## Densities in a set of crystals of space group I4/mmm that contain silicon

Here we look at 15 crystals of space group I4/mmm that contain silicon. Their densities were calculated with PBEsol in VASP and are given in the table. Note for the mean atomic mass: it comes from the formula alone, not from the calculations.

| crystal | mean atomic mass (u) | density (g/cm³) |
|---|---|---|
| LaPt2Si2 | 117.05 | 10.86 |
| W3Si4Ge2 | 89.90 | 10.75 |
| HfNi2Si2 | 70.41 | 8.84 |
| Hf2Si3N5 | 51.13 | 8.36 |
| Cu3Si | 54.68 | 7.87 |
| CeAg2Si2 | 82.41 | 7.45 |
| Si2Pb | 87.79 | 7.12 |
| NdNi2Si2 | 63.56 | 6.99 |
| YFe2Si2 | 51.35 | 5.89 |
| NbSi2 | 49.69 | 5.70 |
| Sr2SiO4 | 38.19 | 5.32 |
| Si2Sn | 58.29 | 5.13 |
| Co2NiSi6 | 38.34 | 5.06 |
| Si2Ge | 42.93 | 4.49 |
| BaMg2Si2 | 48.42 | 3.46 |

As a rule of thumb for this table, the mean atomic mass is higher in crystals whose density is higher. Not every pair fits. Hf2Si3N5 has a density of 8.36 g/cm³ and NdNi2Si2 one of 6.99 g/cm³, so the density of Hf2Si3N5 is higher, but the mean atomic mass of Hf2Si3N5 is lower: 51.13 u, compared with 63.56 u for NdNi2Si2. Because density equals the mean atomic mass over the volume per atom, a crystal with heavier atoms can still be the less dense one if those atoms take up enough room. This is what happens for NdNi2Si2, with a volume per atom of 15.10 Å³ against 10.15 Å³ for Hf2Si3N5. The highest density belongs to LaPt2Si2 (10.86 g/cm³). The lowest density belongs to BaMg2Si2 (3.46 g/cm³). Replacing one element by heavier members of its group, Si2Ge 4.49 g/cm³, Si2Sn 5.13 g/cm³, Si2Pb 7.12 g/cm³, raises the density each time.